Listed here are 10 crystals of three elements with their density and volume per atom, calculated at the MACE-MPA-0+D3(BJ) level using MACE 0.3.16. The mean atomic mass is fixed by the formula of each crystal and is therefore not a calculated result.

| crystal | structure | density (g/cm³) | volume per atom (Å³) | mean atomic mass (u) |
|---|---|---|---|---|
| AlPO4 | P3_121 | 2.6 | 12.95 | 20.3 |
| ZrTiS4 | P-3m1 | 3.6 | 20.64 | 44.6 |
| Al4Sb3P | Pmm2 | 4.0 | 26.28 | 63.0 |
| YPO4 | I4_1/amd | 4.2 | 12.12 | 30.6 |
| B4As3N | P-43m | 5.0 | 11.79 | 35.3 |
| Cd2SeS | R3m | 5.2 | 27.07 | 84.0 |
| Zn2TeSe | P-4m2 | 5.5 | 25.64 | 84.3 |
| In2SbAs | R3m | 5.6 | 31.74 | 106.6 |
| Mo2Se3S | Pmn2_1 | 6.5 | 19.73 | 76.8 |
| LuNbO4 | P-4m2 | 8.3 | 11.06 | 55.3 |

Of the crystals in the table, In2SbAs has the largest volume per atom (31.74 Å³) and LuNbO4 the smallest (11.06 Å³). Crystals with a higher mean atomic mass mostly have a larger volume per atom as well. Compared with AlPO4, LuNbO4 has a higher mean atomic mass, 55.3 u against 20.3 u. Its volume per atom, however, is smaller: 11.06 Å³ for LuNbO4 and 12.95 Å³ for AlPO4. The 3 crystals that contain oxygen have a mean volume per atom of 12.04 Å³, and the others one of 23.27 Å³.